**Calculated minimum direct gaps of crystals of space group Cm that contain oxygen**

We calculate the minimum direct gaps of 12 crystals of space group Cm that contain oxygen. We use PBEsol and run the calculations in CP2K 2026.2. The table below shows the results. The mean atomic mass is not a calculated result. It follows from the formula alone.

| crystal | minimum direct gap (eV) | mean atomic mass (u) |
|---|---|---|
| Mg2GeSnO6 | 0.45 | 33.6 |
| GaIn3O6 | 0.89 | 51.0 |
| Ta2NbVO10 | 1.18 | 47.6 |
| MgZnO2 | 1.65 | 30.4 |
| Ba2SrTi3O9 | 2.32 | 43.3 |
| HfIn2SiO7 | 2.65 | 49.8 |
| KPTeH2O3 | 2.84 | 31.0 |
| ZrHf2TiO8 | 3.10 | 52.0 |
| AlGaO3 | 3.16 | 28.9 |
| Sc2AlGaO6 | 3.78 | 28.3 |
| KPH2SeO3 | 3.81 | 24.9 |
| ScAlO3 | 4.17 | 24.0 |

The mean atomic mass and the minimum direct gap tend to move in opposite directions. A higher mean atomic mass usually goes with a smaller minimum direct gap. An exception is ZrHf2TiO8 against Mg2GeSnO6: ZrHf2TiO8 has the higher mean atomic mass of the two (52.0 u against 33.6 u), yet its minimum direct gap of 3.10 eV is larger than that of Mg2GeSnO6 (0.45 eV).